## A look at distance to the site's neighbours and change in volume per atom across phosphorus-doped crystals

This table lists distance to the site's neighbours and change in volume per atom for 10 phosphorus-doped crystals, all calculated with rev-vdW-DF2 in VASP 6.6.1.

| crystal | crystal structure | defect | mean distance to neighbours (Å) | change in volume (%) |
|---|---|---|---|---|
| ScSnSbTe4 | R3m | P-doped, cell of 28 atoms | 2.890 | −3.051 |
| SiSe2 | Ibam | P-doped, cell of 36 atoms | 2.244 | −0.885 |
| InSe | P-6m2 | P-doped, cell of 32 atoms | 2.533 | −1.264 |
| TaPtSe4 | P-3m1 | P-doped, cell of 24 atoms | 2.372 | −2.400 |
| W2Mo2Te3Se5 | P3m1 | P-doped, cell of 36 atoms | 2.432 | −1.094 |
| CrWSe4 | P-6m2 | P-doped, cell of 24 atoms | 2.413 | −1.704 |
| Sc2Pb2Se5 | P-3m1 | P-doped, cell of 36 atoms | 2.566 | −0.561 |
| Sn2SeS3 | P3m1 | P-doped, cell of 24 atoms | 2.598 | −2.381 |
| Mo2Te3Se | Pmm2 | P-doped, cell of 24 atoms | 2.392 | −2.192 |
| W4TeSe7 | P3m1 | P-doped, cell of 36 atoms | 2.428 | −0.828 |

The range of change in volume per atom runs from −3.051 % for P-doped ScSnSbTe4 up to −0.561 % for P-doped Sc2Pb2Se5. Between distance to the site's neighbours and change in volume per atom there's no clear relation in this table.